Results for crystals that contain sulfur: formation energy, density, volume per atom and band gap

For 7 crystals that contain sulfur, the table gives the formation energy, density, volume per atom and band gap calculated with PBEsol in Quantum ESPRESSO 7.5.

| crystal | formation energy (eV/atom) | density (g/cm³) | volume per atom (Å³) | band gap (eV) |
|---|---|---|---|---|
| Zr3HfS8 (P-4m2) | −1.4078 | 4.92 | 19.9 | 0.75 |
| SiS2 (Pa-3) | −0.2939 | 3.32 | 15.3 | 0.00 |
| ScZn2CuS4 (I-42m) | −0.9840 | 3.87 | 19.7 | 1.58 |
| HfPbSO2 (P4/mmm) | −2.0633 | 8.70 | 17.2 | 1.34 |
| Pb7Se3S4 (R-3m) | −0.5519 | 8.05 | 26.8 | 0.17 |
| ZrS2 (P4_2/nmc) | −1.4167 | 4.30 | 20.0 | 0.70 |
| SnPb2SeS2 (Imm2) | −0.5139 | 7.24 | 25.8 | 0.00 |

The table shows a tendency for a higher formation energy to go along with a smaller band gap. Compared with ZrS2, ScZn2CuS4 has the higher formation energy (−0.9840 eV/atom against −1.4167 eV/atom), yet its band gap, at 1.58 eV against 0.70 eV, is larger.